The following values are calculated, not measured: formation energy and mean nearest-neighbour distance for 12 crystals of space group R-3m that contain nickel, obtained with PBEsol in VASP. For clarity, the mean atomic mass is derived from the formula and is not a calculated result.

| crystal | formation energy (eV/atom) | mean nearest-neighbour distance (Å) | mean atomic mass (u) |
|---|---|---|---|
| Ni3Ag2 | 0.2030 | 2.513 | 78.36 |
| FeNi | 0.0129 | 2.472 | 57.27 |
| Mn2GaTlNi4 | -0.0641 | 2.441 | 77.34 |
| NiCuTe2 | -0.0654 | 2.628 | 94.36 |
| Zn4CdNiAu2 | -0.1362 | 2.568 | 103.32 |
| NiRuGe4 | -0.1559 | 2.467 | 75.05 |
| MgMn2GaNi4 | -0.1675 | 2.462 | 54.83 |
| Ni2SeO | -0.2989 | 2.194 | 53.09 |
| Al3Ni2 | -0.3543 | 2.476 | 39.67 |
| VNi4Si10 | -0.3849 | 2.324 | 37.77 |
| Co4NiSi10 | -0.5750 | 2.286 | 38.35 |
| Li4Fe3NiO8 | -1.5840 | 1.962 | 23.87 |

At the upper end of the formation energy values is Ni3Ag2 with 0.2030 eV/atom. At the lower end is Li4Fe3NiO8 with -1.5840 eV/atom. As a rule, though not without exceptions, a higher formation energy goes together with a higher mean atomic mass in this table. Compare FeNi with Zn4CdNiAu2. The formation energy is 0.0129 eV/atom for FeNi and -0.1362 eV/atom for Zn4CdNiAu2, so it is higher for FeNi, yet the mean atomic mass of FeNi, 57.27 u, is lower than the 103.32 u of Zn4CdNiAu2.